# Computed densities of states near the Fermi level for crystals that contain nitrogen

We calculated the densities of states near the Fermi level of 8 crystals that contain nitrogen with LDA as implemented in VASP 6.6.1, and the table that follows reports the values obtained. All calculations start from crystal structures that had been relaxed beforehand with PBE. The mean atomic mass is included for comparison. It follows from the formula and is not an outcome of the calculations.

| crystal | structure | DOS within 0.2 eV of the Fermi level (states/eV per atom) | mean atomic mass (u) |
|---|---|---|---|
| TiMoN2 | P-3m1 | 0.291 | 42.96 |
| Fe8CN | Fm-3m | 1.167 | 47.28 |
| TiNb4N5 | I4/mmm | 0.465 | 48.95 |
| ZrMoN2 | R-3m | 0.557 | 53.80 |
| ZrN | NiAs type | 0.271 | 52.62 |
| WMo3N4 | P2/m | 0.446 | 65.96 |
| ZrHfNbN3 | Imm2 | 0.331 | 67.44 |
| Hf2Nb3N5 | R-3m | 0.405 | 70.57 |

Comparing the density of states near the Fermi level with the mean atomic mass, we find no consistent pattern in these data. Of all the crystals listed, Fe8CN shows the highest density of states near the Fermi level (1.167 states/eV per atom) and ZrN the lowest (0.271 states/eV per atom).